# Table of band gap and effective hole mass for crystals that contain arsenic

Calculated with LDA in GPAW, the band gap and effective hole mass of 7 crystals that contain arsenic are set out below. Each structure had first been relaxed with PBEsol.

| crystal | band gap (eV) | hole mass (mₑ) |
|---|---|---|
| Al6AsP5 (P3m1) | 1.2 | 0.38 |
| AlGa3InAs5 (C2) | 0.3 | 0.06 |
| Ga2In2AsP3 (Amm2) | 0.5 | 0.10 |
| Al3Ga2InAs2P4 (Cm) | 1.2 | 0.26 |
| Al2InAs2P (I-4m2) | 1.1 | 0.19 |
| AlGa2AsP2 (I-4m2) | 1.3 | 0.20 |
| AlGa2As2P (Imm2) | 1.2 | 0.16 |

On the whole, a larger band gap goes with a larger effective hole mass. AlGa2AsP2 is an exception: its band gap is larger than that of Al6AsP5 (1.3 eV against 1.2 eV), yet its effective hole mass is smaller (0.20 mₑ against 0.38 mₑ).